The table that follows gives calculated values of Debye temperature, bulk modulus and volume per atom for 19 crystals that contain germanium. All calculations were run in SevenNet with SevenNet-0.

```
crystal                    elastic Debye temperature (K)  bulk modulus (GPa)  volume per atom (Å³)
SiGeSn2O8 (Cmm2)                                     628              192.60                  10.7
SiGeSn2O8 (Pm)                                       622              212.25                  10.7
BaGeO3 (cubic perovskite)                            524              144.65                  12.6
VMo2Si5Ge (Cm)                                       452              187.74                  13.7
GePbB2O6 (R-3)                                       432              115.99                  11.4
V2GeC (R3m)                                          389              184.98                  12.0
GeO2 (P3_221)                                        342               34.96                  14.3
Hf3Ge3N8 (Cc)                                        341              112.97                  14.7
Ca3GeS (Pm-3m)                                       334               51.83                  29.2
Ca6Ge2SO (Fm-3m)                                     324               45.27                  24.8
Ni3Si2Ge (Pm)                                        320              176.82                  12.3
Ti4Ni3PtGe4 (P-43m)                                  275              137.26                  15.9
Zn2CuGeO4 (R3m)                                      274              103.00                  12.5
NiSiGe (P4/mmm)                                      267              123.97                  14.5
Si5Ge3Sn2 (Cm)                                       262               58.00                  23.9
Ge2SnO6 (C2)                                         261               29.14                  15.6
Mg2SiGeAs4 (I-4)                                     243               52.92                  24.8
MgGeAs2 (I-42d)                                      218               48.77                  25.5
Cd2SiGeAs4 (I-4)                                     196               53.17                  25.7
```

The table shows a general tendency for the bulk modulus to decrease with increasing volume per atom, even if individual crystals depart from it. Counter to this trend, the volume per atom of Cd2SiGeAs4 (25.7 Å³) is larger than that of Ge2SnO6 (15.6 Å³), and yet the bulk modulus of Cd2SiGeAs4 (53.17 GPa) is higher than that of Ge2SnO6 (29.14 GPa). Despite an almost equal volume per atom, 14.3 Å³ for GeO2 and 14.5 Å³ for NiSiGe, the two crystals show a distinctly different bulk modulus: 34.96 GPa and 123.97 GPa, respectively.